# Calculated ionisation energy and electron affinity for films with (010) faces

Here you find 12 films with (010) faces, each with its ionisation energy and electron affinity. These numbers come from PBE+D3(BJ) calculations run in CP2K 2026.2. Before these calculations, all structures were relaxed with PBEsol.

| crystal | crystal structure | film | ionisation energy (eV) | electron affinity (eV) |
|---|---|---|---|---|
| SiGeO4(010) | P2_1/c | 4.3 Å | 8.749 | 5.64 |
| GaAuO3(010) | Cc | 6.3 Å | 6.553 | 5.03 |
| AlInP2(010) | Cm | 10.0 Å | 5.496 | 3.86 |
| Al2GaInN4(010) | Cm | 8.1 Å | 5.470 | 3.98 |
| AgBi2S3Br(010) | P2_1/m | 10.0 Å | 5.328 | 4.20 |
| AlGaB2N4(010) | Cm | 7.1 Å | 5.301 | 3.18 |
| Ga3AsP2(010) | Cm | 17.5 Å | 5.148 | 4.14 |
| ZnCd3HgTe5(010) | Cm | 9.1 Å | 5.098 | 3.76 |
| CuAsS(010) | Pnma | 3.8 Å | 5.030 | 4.97 |
| Cu2SnS3(010) | Cc | 11.4 Å | 4.948 | 4.81 |
| InTe(010) | C2/m | 8.9 Å | 4.940 | 4.40 |
| In2CuAuO4(010) | C2/m | 6.6 Å | 4.644 | 4.52 |

The largest electron affinity in the table belongs to SiGeO4(010), with 5.64 eV, and the smallest to AlGaB2N4(010), with 3.18 eV. Knowing the electron affinity of a crystal here does not tell you much about its ionisation energy. Among the entries, 3 crystals contain aluminium. Their electron affinity averages 3.67 eV, and that of the other crystals 4.61 eV.